Using VASP with r2SCAN+rVV10, we computed the densities of states near the Fermi level of 12 crystals that contain tellurium. The results are listed in the table. Before these calculations, all structures had been relaxed with PBE+D3(BJ). No calculation was needed for the mean atomic mass, as it was obtained from the formula of each crystal.

| crystal | DOS within 0.2 eV of the Fermi level (states/eV per atom) | mean atomic mass (u) |
|---|---|---|
| PdPtTe2 (C2/m) | 0.50 | 139.18 |
| ReWTe3Se (P3m1) | 0.53 | 138.64 |
| Hf3Te4Se2 (P3m1) | 0.17 | 133.76 |
| ZrHf2Te3Se3 (P3m1) | 0.16 | 118.66 |
| TaSn2Te3Se3 (P3m1) | 0.50 | 115.34 |
| ZrWTe2Se2 (P3m1) | 0.39 | 114.70 |
| ZrHf2Te2Se4 (C2/m) | 0.10 | 113.25 |
| NbWTeSe3 (P3m1) | 0.61 | 106.88 |
| NbSn2Te3Se3 (P3m1) | 0.55 | 105.56 |
| Zr3Te4Se2 (P3m1) | 0.22 | 104.67 |
| Ti3Te4Se2 (P3m1) | 0.38 | 90.22 |
| Ga2TeSe2 (R3m) | 0.26 | 85.00 |

The density of states near the Fermi level ranged from 0.10 states/eV per atom for ZrHf2Te2Se4 to 0.61 states/eV per atom for NbWTeSe3. No clear relation between density of states near the Fermi level and mean atomic mass could be seen in this table. Going down the group in the series Ti3Te4Se2 0.38 states/eV per atom, Zr3Te4Se2 0.22 states/eV per atom, Hf3Te4Se2 0.17 states/eV per atom, the density of states near the Fermi level fell each time.